Gap between filled and empty levels, change in volume per atom and distance to the site's neighbours of selected point defects in crystals that contain tungsten

For 8 point defects in crystals that contain tungsten I calculated gap between filled and empty levels, change in volume per atom and distance to the site's neighbours with HISS. The runs were done in the unnamed plane-wave code, and the results are in the table.

| crystal | crystal structure | defect | gap between filled and empty levels (eV) | change in volume (%) | mean distance to neighbours (Å) |
|---|---|---|---|---|---|
| ZnWO4 | P2/c | Hf-doped, cell of 24 atoms | 0.185 | 1.042 | 2.0810 |
| WSi2 | P6_222 | 5.56% Sn | 0.408 | 2.570 | 2.6904 |
| SrWO4 | I4_1/a | K-doped, cell of 24 atoms | 0.558 | 2.540 | 2.7139 |
| WO3 | P6/mmm | 11.1% Mn | 1.394 | -0.921 | 1.8218 |
| AlWO4 | C2/m | Br-doped, cell of 36 atoms | 1.530 | 6.020 | 2.3548 |
| MgWO4 | P2/c | P-doped, cell of 24 atoms | 2.621 | 12.810 | 1.7129 |
| BaWO4 | I4_1/a | S-doped, cell of 24 atoms | 5.324 | 4.965 | 2.1808 |
| CaWO4 | I4_1/a | Ba-doped, cell of 24 atoms | 6.830 | 7.394 | 2.6474 |

The largest gap between filled and empty levels in the table belongs to Ba-doped CaWO4 (6.830 eV), the smallest to Hf-doped ZnWO4 (0.185 eV). Sorting by change in volume per atom roughly sorts by gap between filled and empty levels as well, with a larger change in volume per atom usually meaning a larger gap between filled and empty levels. Compare WSi2 with 5.56% Sn with WO3 with 11.1% Mn: change in volume per atom 2.570 % against -0.921 %, so WSi2 with 5.56% Sn has the larger change in volume per atom. Its gap between filled and empty levels, 0.408 eV, is still smaller than the 1.394 eV of WO3 with 11.1% Mn.